The table below lists the density of states near the Fermi level and Fermi velocity of 10 crystals with the bcc structure, all calculated with AM05 in Elk. Before these calculations, the structures had already been relaxed with PBE.

\begin{tabular}{lrr}
\hline
crystal & DOS within 0.2 eV of the Fermi level (states/eV per atom) & mean Fermi velocity (×10⁵ m/s) \\
\hline
Ti & 2.297 & 2.98 \\
Nb & 1.520 & 5.58 \\
Ta & 1.344 & 5.90 \\
Rb & 0.899 & 7.38 \\
K & 0.747 & 8.34 \\
Mo & 0.627 & 7.81 \\
In & 0.485 & 14.24 \\
Li & 0.481 & 8.35 \\
W & 0.461 & 8.01 \\
Ag & 0.291 & 13.56 \\
\hline
\end{tabular}

The highest Fermi velocity belongs to In (14.24 ×10⁵ m/s), the lowest Fermi velocity to Ti (2.98 ×10⁵ m/s). There is a tendency in the table: a higher density of states near the Fermi level mostly comes with a lower Fermi velocity. Compare In with W. Although In has a higher density of states near the Fermi level (0.485 states/eV per atom versus 0.461 states/eV per atom), its Fermi velocity is higher (14.24 ×10⁵ m/s versus 8.01 ×10⁵ m/s). The density of states near the Fermi level of In (0.485 states/eV per atom) is very close to that of Li (0.481 states/eV per atom), while the Fermi velocity is clearly different: 14.24 ×10⁵ m/s for In and 8.35 ×10⁵ m/s for Li.